For 17 crystals that contain oxygen I calculated the formation energy and band gap with PBEsol, using the unnamed code, and collected the results below.

```
crystal        structure  formation energy (eV/atom)  band gap (eV)
W2Te3O3             Cmm2                     −0.7825           0.00
AlInAu2O4           R-3m                     −1.3821           0.00
CdCu2SnO4          P-31m                     −1.0113           0.00
MoO3           ReO3 type                     −1.8949           0.00
LiNiO2              R-3m                     −1.1052           0.00
MoO3              P6/mmm                     −1.9023           0.00
HfVSn2O8            Immm                     −2.2959           0.00
Ba4ScTa2SbO12     P4/mmm                     −2.8711           0.00
CoHgPb2O4         P4/mmm                     −0.7906           0.00
Hf4C3O              Cmmm                     −1.4653           0.00
LuBiO4              C2/c                     −2.0530           0.50
MgMnW2O8             P-1                     −2.2422           0.99
LuZr2AlO7           Imma                     −3.0429           1.03
BaSrZrPdO6         F-43m                     −2.4624           1.28
LaNbO4             P-4m2                     −2.8799           1.36
BaSrZr2O6         P4/mmm                     −3.3521           3.23
ScNbO4              P2/c                     −3.1553           3.54
```

Formation energy and band gap tend to move in opposite directions here. The crystals with a higher formation energy mostly show a smaller band gap. Compare LuBiO4 and Ba4ScTa2SbO12: LuBiO4 has a formation energy of −2.0530 eV/atom and Ba4ScTa2SbO12 one of −2.8711 eV/atom, so LuBiO4 has the higher formation energy. Its band gap is larger, though: 0.50 eV for LuBiO4, 0.00 eV for Ba4ScTa2SbO12. The formation energy runs from −3.3521 eV/atom for BaSrZr2O6 up to −0.7825 eV/atom for W2Te3O3. Splitting the table: 3 crystals contain zirconium, and their mean formation energy is −2.9525 eV/atom, against −1.8451 eV/atom for the remaining ones.